Below are the minimum direct gap and electron affinity of 9 films that contain sulfur. All values were calculated with PBE+D4, using CP2K. Before these calculations, the structures were relaxed with PBE.

\begin{tabular}{lrrrr}
\hline
crystal & crystal structure & film & minimum direct gap (eV) & electron affinity (eV) \\
\hline
CsRbGa2S4(100) & C2 & 14.1 Å & 2.61 & 2.193 \\
MgHg2SeS2(11-20) & P3m1 & 6.4 Å & 1.32 & 4.463 \\
BaS2(010) & C2/c & 7.2 Å & 1.19 & 2.418 \\
Hg2SeS(11-20) & P3m1 & 8.7 Å & 0.91 & 4.720 \\
CuInS2(110) & I-42d & 7.9 Å & 0.68 & 4.376 \\
ZnCdHg2S4(010) & Cm & 10.3 Å & 1.10 & 4.709 \\
Cd5Te2S3(100) & I-4m2 & 4.4 Å & 1.48 & 3.764 \\
Al2CS(11-20) & R-3m & 9.6 Å & 0.48 & 4.623 \\
Zn5Se3S2(100) & I-4m2 & 8.0 Å & 2.04 & 3.656 \\
\hline
\end{tabular}

Crystals with a larger minimum direct gap mostly have a smaller electron affinity. Hg2SeS(11-20) and Al2CS(11-20) run against this tendency. Hg2SeS(11-20) has the larger minimum direct gap, 0.91 eV against 0.48 eV, but its electron affinity, 4.720 eV, is larger than the 4.623 eV of Al2CS(11-20). In the table, Hg2SeS(11-20) has the largest electron affinity, at 4.720 eV, and CsRbGa2S4(100) has the smallest electron affinity, at 2.193 eV.